## Table: volumes per atom for crystals that contain selenium

We ran Stillinger-Weber calculations in LAMMPS 22 Jul 2025 on 18 crystals that contain selenium and collected their volumes per atom in the table below. No calculation is needed for the mean atomic mass: it follows from the chemical formula.

| crystal | mean atomic mass (u) | volume per atom (Å³) |
|---|---|---|
| Cd2Hg3Te3Se2 (Imm2) | 137 | 31.351 |
| Cd6TeSe5 (R3) | 100 | 28.663 |
| CdHg4Se5 (I-4m2) | 131 | 28.055 |
| ZnCd2TeSe2 (Cm) | 96 | 27.865 |
| Cd3HgSe4 (Pc) | 107 | 27.794 |
| Zn4Te3Se (I-42m) | 90 | 26.877 |
| ZnCd4Se5 (Cm) | 91 | 26.628 |
| ZnCd3Se4 (Pm) | 90 | 26.379 |
| Cd2Hg6Se3S5 (P3m1) | 114 | 26.109 |
| Zn3CdTe2SeS (Cm) | 84 | 26.050 |
| Cd3Hg3Se2S4 (Cm) | 102 | 25.916 |
| ZnCdSe2 (R3m) | 84 | 25.079 |
| Zn3CdSe4 (Pmm2) | 78 | 23.929 |
| Zn4Cd2TeSe2S3 (Cm) | 72 | 23.775 |
| Zn2HgSeS2 (Cm) | 79 | 22.614 |
| Zn4Cd4SeS7 (P3m1) | 63 | 22.599 |
| Zn5Se3S2 (I-4m2) | 63 | 21.724 |
| Zn7SeS6 (Imm2) | 52 | 20.300 |

Where the volume per atom is larger, the mean atomic mass is usually higher too. Take Zn4Te3Se (volume per atom 26.877 Å³, mean atomic mass 90 u) and Cd3Hg3Se2S4 (volume per atom 25.916 Å³, mean atomic mass 102 u). The first has the larger volume per atom, but its mean atomic mass is lower, which goes against the trend.

Another case is ZnCd2TeSe2 against Cd2Hg6Se3S5. With 27.865 Å³, ZnCd2TeSe2 has a larger volume per atom than Cd2Hg6Se3S5 with 26.109 Å³, and still the mean atomic mass of ZnCd2TeSe2, 96 u, is lower than that of Cd2Hg6Se3S5, 114 u. No crystal in the table has a volume per atom above that of Cd2Hg3Te3Se2 (31.351 Å³) or below that of Zn7SeS6 (20.300 Å³).